Tin-doped crystals: change in volume per atom, distance to the site's neighbours and maximum gap near the Fermi level

With r2SCAN in VASP 6.6.1, the change in volume per atom, distance to the site's neighbours and maximum gap near the Fermi level were calculated for 9 tin-doped crystals. The table collects the results.

\begin{tabular}{lrrrrr}
\hline
crystal & crystal structure & defect & change in volume (\%) & mean distance to neighbours (Å) & max. gap near the Fermi level (eV) \\
\hline
Al2SbP & R3m & Sn-doped, cell of 28 atoms & -0.16 & 2.5993 & 0.46 \\
Ba2NbFeO6 & Fm-3m & Sn-doped, cell of 40 atoms & -0.23 & 2.0858 & 0.63 \\
LiGa2CuSe4 & I-4 & Sn-doped, cell of 32 atoms & 2.69 & 2.6989 & 0.64 \\
Al3Ga3SbAs3P2 & P31m & Sn-doped, cell of 36 atoms & 1.80 & 2.6605 & 1.19 \\
ZnIn4CdO8 & F-43m & Sn-doped, cell of 28 atoms & 0.94 & 2.1126 & 1.46 \\
GaBN2 & P3m1 & Sn-doped, cell of 48 atoms & 1.92 & 2.0636 & 1.83 \\
Al3InN4 & P-43m & Sn-doped, cell of 32 atoms & 0.58 & 2.0698 & 2.79 \\
Al4GeO8 & C2/m & Sn-doped, cell of 26 atoms & 6.73 & 2.1635 & 3.50 \\
CaAs2O6 & P-31m & Sn-doped, cell of 27 atoms & 3.37 & 2.0497 & 4.06 \\
\hline
\end{tabular}

The largest change in volume per atom in the table belongs to Sn-doped Al4GeO8, at 6.73 %, and the smallest to Sn-doped Ba2NbFeO6, at -0.23 %. A larger change in volume per atom usually goes with a larger maximum gap near the Fermi level in this table, with some exceptions. For Sn-doped LiGa2CuSe4 and Sn-doped Al3InN4 the tendency is reversed: change in volume per atom 2.69 % against 0.58 %, maximum gap near the Fermi level 0.64 eV against 2.79 eV, so Sn-doped LiGa2CuSe4 has the larger change in volume per atom but the smaller maximum gap near the Fermi level.